Calculations with r2SCAN+D3(BJ) in VASP 6.6.1 provide the energy above the bulk and minimum direct gap of 10 single layers, which are given in the table below.

```json
[
  {"crystal": "CdH2O2", "energy above the bulk (J/m²)": 0.593, "minimum direct gap (eV)": 2.88},
  {"crystal": "W3SeS5", "energy above the bulk (J/m²)": 0.451, "minimum direct gap (eV)": 1.93},
  {"crystal": "W3MoSeS7", "energy above the bulk (J/m²)": 0.447, "minimum direct gap (eV)": 1.84},
  {"crystal": "ZrHf4S10", "energy above the bulk (J/m²)": 0.336, "minimum direct gap (eV)": 1.59},
  {"crystal": "AlIn3Se4", "energy above the bulk (J/m²)": 0.324, "minimum direct gap (eV)": 2.37},
  {"crystal": "GaInSe2", "energy above the bulk (J/m²)": 0.256, "minimum direct gap (eV)": 2.11},
  {"crystal": "In3Se2S", "energy above the bulk (J/m²)": 0.256, "minimum direct gap (eV)": 2.18},
  {"crystal": "GaIn3Se2S2", "energy above the bulk (J/m²)": 0.253, "minimum direct gap (eV)": 2.14},
  {"crystal": "In6TeSe2S3", "energy above the bulk (J/m²)": 0.248, "minimum direct gap (eV)": 1.83},
  {"crystal": "BiTeI", "energy above the bulk (J/m²)": 0.242, "minimum direct gap (eV)": 2.23}
]
```

The minimum direct gap does not follow the energy above the bulk in any evident way here. The energy above the bulk ranges from 0.242 J/m² for BiTeI to 0.593 J/m² for CdH2O2. Separating the 5 crystals that contain indium from the others gives mean energies above the bulk of 0.267 J/m² and 0.414 J/m², respectively.